Computed values for films that contain zirconium: work function and density of states near the Fermi level

The table lists the work function and density of states near the Fermi level of 6 films that contain zirconium. The values were calculated with WC in SIESTA. The geometries come from an earlier relaxation with r2SCAN.

```
crystal          crystal structure    film  work function (eV)  DOS within 0.2 eV of the Fermi level (states/eV per atom)
ZrTiSi4(010)                   P-1  15.1 Å                3.63                                                      0.383
ZrHfCo4Si4(010)               C2/m   5.5 Å                4.35                                                      1.013
ZrTiSi3Ge(100)                  C2   8.7 Å                3.89                                                      0.487
Zr2Fe(101)                  I4/mcm   6.3 Å                3.31                                                      1.361
Zr2Rh(101)                  I4/mcm   6.3 Å                3.33                                                      1.358
ZrTiNbN3(010)                 Imm2   4.4 Å                2.45                                                      0.469
```

Knowing the density of states near the Fermi level of a crystal in this table says little about its work function.